## Gap between filled and empty levels and maximum atomic spin moment of point defects in crystals that contain oxygen from calculation

Using VASP with N12, we calculated the gap between filled and empty levels and maximum atomic spin moment of 7 point defects in crystals that contain oxygen, and the results are collected in the table. Prior to these calculations, HSE06 was used to relax the structures.

```
crystal   crystal structure                      defect  gap between filled and empty levels (eV)  max. spin moment of an atom (μB)
Ga4GeO8                C2/m   P-doped, cell of 39 atoms                                     0.718                             0.368
Al4CO4               Cmc2_1                    3.12% Pb                                     0.531                             0.244
SrTiO3               I4/mcm  Ir-doped, cell of 40 atoms                                     0.395                             2.180
ZrSiO4               I4_1/a  As-doped, cell of 24 atoms                                     0.360                             0.298
BaO               NiAs type   P-doped, cell of 48 atoms                                     0.321                             0.286
SrRuTeO6               P312   N-doped, cell of 27 atoms                                     0.042                             1.454
HfNb3O6                 R-3  Br-doped, cell of 40 atoms                                     0.000                             0.257
```

Sorted by maximum atomic spin moment, the crystals fall in no recognizable order of gap between filled and empty levels. Values of gap between filled and empty levels range from 0.000 eV for Br-doped HfNb3O6 up to 0.718 eV for P-doped Ga4GeO8.